For 9 crystals that contain titanium I calculated the longitudinal speed of sound and Debye temperature with MACE-MPA-0, running the calculations in MACE. The results are in the table that follows.

<table>
<tr><th>crystal</th><th>longitudinal speed of sound (km/s)</th><th>elastic Debye temperature (K)</th></tr>
<tr><td>TiRu2BiO6 (R3)</td><td>5.26</td><td>251.08</td></tr>
<tr><td>TiTaMo2 (P2/m)</td><td>5.33</td><td>333.22</td></tr>
<tr><td>TiRh3 (Cu3Au type)</td><td>6.04</td><td>452.74</td></tr>
<tr><td>ZrHfTiGeO8 (P2)</td><td>6.43</td><td>411.40</td></tr>
<tr><td>BaSrTiSnO6 (F-43m)</td><td>6.75</td><td>547.77</td></tr>
<tr><td>Zr2TiNbSi4 (Pm)</td><td>7.29</td><td>551.13</td></tr>
<tr><td>TiNbWC3 (P3m1)</td><td>7.64</td><td>640.04</td></tr>
<tr><td>Ti3TaC4 (Pm-3m)</td><td>8.94</td><td>819.81</td></tr>
<tr><td>Ti4Nb2CN5 (P-3m1)</td><td>9.12</td><td>819.21</td></tr>
</table>

Of all the crystals here, Ti3TaC4 has the highest Debye temperature (819.81 K), while TiRu2BiO6 has the lowest (251.08 K). Crystals with a higher Debye temperature mostly have a higher longitudinal speed of sound as well. TiRh3 and ZrHfTiGeO8 go against this: with 452.74 K against 411.40 K, TiRh3 has the higher Debye temperature, while its longitudinal speed of sound (6.04 km/s) is lower than that of ZrHfTiGeO8 (6.43 km/s). Averaged over the 3 crystals that contain carbon, the Debye temperature is 759.69 K, compared with 424.56 K for the remaining crystals.